Calculated elastic constant C44 and Young's modulus, crystals of space group R-3m that contain mercury

Calculated values of elastic constant C44 and Young's modulus for 11 crystals of space group R-3m that contain mercury are given below. All runs used PET-MAD-S 1.6 in UPET.

```
crystal     C44 (GPa)  Young's modulus (GPa)
HgGeTe2          9.49                     42
Hg2SeS          13.43                     42
Sr4CdHgGe2      24.19                     60
K4HgAs2          3.74                     18
Hg2AsI           7.31                     16
Sr2InCdHg4       7.56                     22
BaHgF4          24.85                     27
HgPbTe2          6.08                     16
Ba4CdHgSn2      15.72                     43
Ac4LiHgGe2       5.20                     22
Ca4Li2CdHg      15.05                     42
```

The highest elastic constant C44 in the table was found for BaHgF4, at 24.85 GPa. The lowest elastic constant C44 was that of K4HgAs2, at 3.74 GPa. Crystals with a higher elastic constant C44 mostly had a higher Young's modulus as well. One case ran the other way: Hg2AsI, with the higher elastic constant C44 (7.31 GPa against 5.20 GPa for Ac4LiHgGe2), had a Young's modulus of 16 GPa, lower than the 22 GPa of Ac4LiHgGe2.

Not all of these crystals have necessarily been made. Some exist only on paper, and the calculations did not decide the question.